**Surface energy, mean nearest-neighbour distance and density of states near the Fermi level across films that contain hafnium**

This data set contains 13 films that contain hafnium. For each, VASP 6.6.1 with PBEsol provides the calculated surface energy, mean nearest-neighbour distance and density of states near the Fermi level.

<table>
<tr><th>crystal</th><th>crystal structure</th><th>film</th><th>surface energy (J/m²)</th><th>mean nearest-neighbour distance (Å)</th><th>DOS within 0.2 eV of the Fermi level (states/eV per atom)</th></tr>
<tr><td>ZrHfC2(100)</td><td>P4/nmm</td><td>9.8 Å</td><td>3.702</td><td>2.2221</td><td>0.36</td></tr>
<tr><td>Hf3Ti2C5(010)</td><td>Immm</td><td>6.8 Å</td><td>1.896</td><td>2.1903</td><td>0.17</td></tr>
<tr><td>HfMoN2(11-20)</td><td>P-6m2</td><td>5.4 Å</td><td>1.175</td><td>2.0893</td><td>0.24</td></tr>
<tr><td>Hf2SiC(100)</td><td>Imm2</td><td>9.3 Å</td><td>1.986</td><td>2.1784</td><td>0.72</td></tr>
<tr><td>HfN(110)</td><td>rock salt</td><td>9.5 Å</td><td>2.987</td><td>2.1819</td><td>0.40</td></tr>
<tr><td>HfAlNi(10-10)</td><td>P-62m</td><td>5.9 Å</td><td>2.460</td><td>2.5025</td><td>0.89</td></tr>
<tr><td>ScHfSi(10-10)</td><td>P6_3/mmc</td><td>12.1 Å</td><td>1.757</td><td>2.7488</td><td>1.02</td></tr>
<tr><td>HfTiN(100)</td><td>Pmn2_1</td><td>9.4 Å</td><td>2.722</td><td>2.0589</td><td>0.79</td></tr>
<tr><td>HfTi3N2(010)</td><td>Amm2</td><td>13.9 Å</td><td>2.412</td><td>2.0702</td><td>0.69</td></tr>
<tr><td>HfReSi(10-10)</td><td>P-62m</td><td>12.0 Å</td><td>3.091</td><td>2.5488</td><td>0.49</td></tr>
<tr><td>ZrHfN2(10-10)</td><td>R-3m</td><td>3.7 Å</td><td>2.867</td><td>2.1272</td><td>0.49</td></tr>
<tr><td>Hf2TiC3(001)</td><td>Immm</td><td>4.8 Å</td><td>3.942</td><td>2.1870</td><td>0.45</td></tr>
<tr><td>Hf4CN(010)</td><td>Cmmm</td><td>7.5 Å</td><td>2.365</td><td>2.2092</td><td>0.81</td></tr>
</table>

ScHfSi(10-10) has the highest density of states near the Fermi level in the table, at 1.02 states/eV per atom, and Hf3Ti2C5(010) has the lowest, at 0.17 states/eV per atom. The mean nearest-neighbour distance varies without any clear dependence on the density of states near the Fermi level.